Let us work through a set of 16 crystals that contain aluminium. Their minimum direct gap and formation energy were calculated with GPAW at the PBEsol level and are listed below.

```
crystal              minimum direct gap (eV)  formation energy (eV/atom)
NaLaTaAlO6 (F-43m)                      3.28                      -2.987
TaAlGe2O6 (P4/mmm)                      1.20                      -2.008
AlB2PN2 (P3m1)                          1.20                      -0.680
Al3GaSb4 (Amm2)                         0.52                      -0.125
K4AlAgSn2 (C2/m)                        0.51                      -0.149
ScAlN2 (R-3m)                           2.50                      -1.636
LaAlSe3 (R-3c)                          0.63                      -1.328
ScAl2In3N6 (P3m1)                       0.77                      -0.680
AlGaIn2SbAs3 (Pmm2)                     0.16                      -0.221
SrAlGaSe4 (P4/nbm)                      1.96                      -1.146
Al4InSb5 (Cm)                           1.07                      -0.116
ScZn2Al3O8 (R-3m)                       3.57                      -2.718
Al2Ga2InAs5 (R3m)                       0.22                      -0.319
AlGa2InSb4 (Pmm2)                       0.18                      -0.108
GaAlN2 (R-3m)                           2.72                      -0.743
AlIn3O6 (R32)                           1.81                      -1.951
```

The highest formation energy in the table belongs to AlGa2InSb4 (-0.108 eV/atom). The lowest belongs to NaLaTaAlO6 (-2.987 eV/atom). Here the two properties run against each other: where the formation energy is higher, the minimum direct gap is usually smaller. A departure from this is found for GaAlN2 and TaAlGe2O6. Although the formation energy of GaAlN2 is higher (-0.743 eV/atom versus -2.008 eV/atom), its minimum direct gap is larger (2.72 eV versus 1.20 eV). Among the crystals, 4 contain oxygen. Their formation energy averages -2.416 eV/atom, and that of the other crystals averages -0.604 eV/atom.